Computed values of maximum shift of a host atom, outward shift of the neighbours, density of states near the Fermi level and defect formation energy for point defects in crystals that contain tantalum

The maximum shift of a host atom, outward shift of the neighbours, density of states near the Fermi level and defect formation energy of 7 point defects in crystals that contain tantalum were obtained from r2SCAN calculations run in the unnamed code, and the results are tabulated here.

```
crystal      crystal structure                                              defect  max. shift of a host atom (Å)  mean outward shift of neighbours (Å)  DOS within 0.4 eV of the Fermi level (states/eV per atom)  defect formation energy (eV)
ZrTa3C4                 P2_1/m          Ta vacancy (site 2 of 3), cell of 31 atoms                           0.12                                  0.08                                                       0.23                           4.7
HfTa2NbC4                 C2/m                        Hf vacancy, cell of 31 atoms                           0.13                                  0.04                                                       0.25                           5.2
Hf2Ta3NbC6                  Pm   Hf-on-Ta antisite (site 3 of 3), cell of 24 atoms                           0.03                                  0.03                                                       0.25                          -0.8
HfTaNb2C4                 P4mm          Nb vacancy (site 1 of 2), cell of 31 atoms                           0.08                                  0.03                                                       0.26                           4.7
Hf2Ta3Nb3C8                 Cm   Hf-on-Nb antisite (site 1 of 3), cell of 32 atoms                           0.03                                  0.02                                                       0.28                          -0.9
TaW2N3                   P-6m2  N vacancy (next to 3 Ta and 3 W), cell of 23 atoms                           0.06                                 -0.02                                                       0.36                           1.6
TaW2                      Fmmm                  Ta-on-W antisite, cell of 36 atoms                           0.02                                  0.01                                                       0.50                           0.2
```

No crystal in the table had a defect formation energy above that of the Hf vacancy in HfTa2NbC4, which was 5.2 eV, or below that of the Hf-on-Nb antisite in Hf2Ta3Nb3C8, which was -0.9 eV. Where the defect formation energy was higher, the maximum shift of a host atom was usually larger too. The Ta-on-W antisite in TaW2 and the Hf-on-Nb antisite in Hf2Ta3Nb3C8 went against this. With a defect formation energy of 0.2 eV, the Ta-on-W antisite in TaW2 exceeded the Hf-on-Nb antisite in Hf2Ta3Nb3C8, at -0.9 eV, yet the maximum shift of a host atom of the Ta-on-W antisite in TaW2 was 0.02 Å and thus smaller than the 0.03 Å of the Hf-on-Nb antisite in Hf2Ta3Nb3C8.